Computed defect formation energy and maximum atomic spin moment for point defects in crystals that contain tellurium

For 8 point defects in crystals that contain tellurium we calculated the defect formation energy and maximum atomic spin moment with r2SCAN+rVV10, using the unnamed code. The results are collected in the table below.

\begin{tabular}{lrrrr}
\hline
crystal & crystal structure & defect & defect formation energy (eV) & max. spin moment of an atom (μB) \\
\hline
FeTe & P4/nmm & Fe interstitial, cell of 33 atoms & -0.01 & 2.9 \\
MgMnTeO6 & P312 & Te interstitial, cell of 28 atoms & 5.96 & 2.3 \\
W2Mo2TeSe7 & Cm & Mo-on-Se antisite (site 1 of 7), cell of 24 atoms & 5.09 & 1.7 \\
Mo2TeS3 & P3m1 & Mo-on-Te antisite, cell of 24 atoms & 3.51 & 1.6 \\
V2Mo2Te7Se & P3m1 & Mo vacancy (site 1 of 2), cell of 35 atoms & 3.78 & 1.2 \\
MoTe2 & R3m & Mo vacancy, cell of 35 atoms & 3.76 & 0.4 \\
Tl2HgSiTe4 & I-42m & H interstitial, cell of 33 atoms & 0.91 & 0.2 \\
W3MoTe4Se4 & Pm & Te vacancy (site 2 of 4), cell of 23 atoms & 2.93 & 0.0 \\
\hline
\end{tabular}

For the crystals in the table, the defect formation energy and the maximum atomic spin moment appear to be unrelated. Values of the maximum atomic spin moment range from 0.0 μB for the Te vacancy in W3MoTe4Se4 to 2.9 μB for the Fe interstitial in FeTe.

All defects are treated in the neutral charge state, with the elemental phases as the reservoirs for added or removed atoms.